Point defects in crystals that contain cobalt: maximum atomic spin moment and density of states near the Fermi level

I ran PBE calculations in VASP for 9 point defects in crystals that contain cobalt, and the table collects their maximum atomic spin moment and density of states near the Fermi level.

| crystal | crystal structure | defect | max. spin moment of an atom (μB) | DOS within 0.4 eV of the Fermi level (states/eV per atom) |
|---|---|---|---|---|
| EuAl9Co2 | P6/mmm | Al interstitial, cell of 25 atoms | 6.608 | 0.49 |
| Co3RuSi4 | R3 | 12.5% Bi | 0.444 | 0.49 |
| Al2CoNi | P4/mmm | Fe-doped, cell of 32 atoms | 0.557 | 0.52 |
| Al4Co | R-3m | 14.3% Mn | 2.838 | 0.54 |
| LuMnCoSi2 | I-4m2 | Ti-doped, cell of 25 atoms | 2.298 | 0.78 |
| Fe3Co2Ni | P4/mmm | 25% Pt | 2.762 | 0.90 |
| Fe2Co3Pt3 | P-4m2 | Fe-on-Co antisite (next to 4 Co, 4 Fe and 4 Pt), cell of 32 atoms | 2.993 | 0.93 |
| Co23B6 | Fm-3m | C interstitial, cell of 30 atoms | 1.948 | 1.08 |
| AlCo2Ni | I4/mmm | 20% Cd | 1.427 | 1.16 |

Knowing the maximum atomic spin moment of a crystal here tells you little about its density of states near the Fermi level.